Listed are 6 crystals of space group P-3m1 that contain oxygen. For each, shear modulus and lattice parameter a were calculated with r2SCAN+rVV10, using the unnamed code.

| crystal | shear modulus (GPa) | a (Å) |
|---|---|---|
| AlGaCu2O4 | 77 | 2.89 |
| ScAlCu2O4 | 60 | 3.02 |
| AlInCu2O4 | 52 | 3.05 |
| NiH2O2 | 46 | 3.12 |
| MgH2O2 | 46 | 3.13 |
| FeH2O2 | 35 | 3.24 |

The data show a general tendency for shear modulus to fall as lattice parameter a rises. Mean shear modulus: 42 GPa for the 3 crystals that contain hydrogen, 63 GPa for the rest. Shear modulus ranges from 35 GPa for FeH2O2 to 77 GPa for AlGaCu2O4.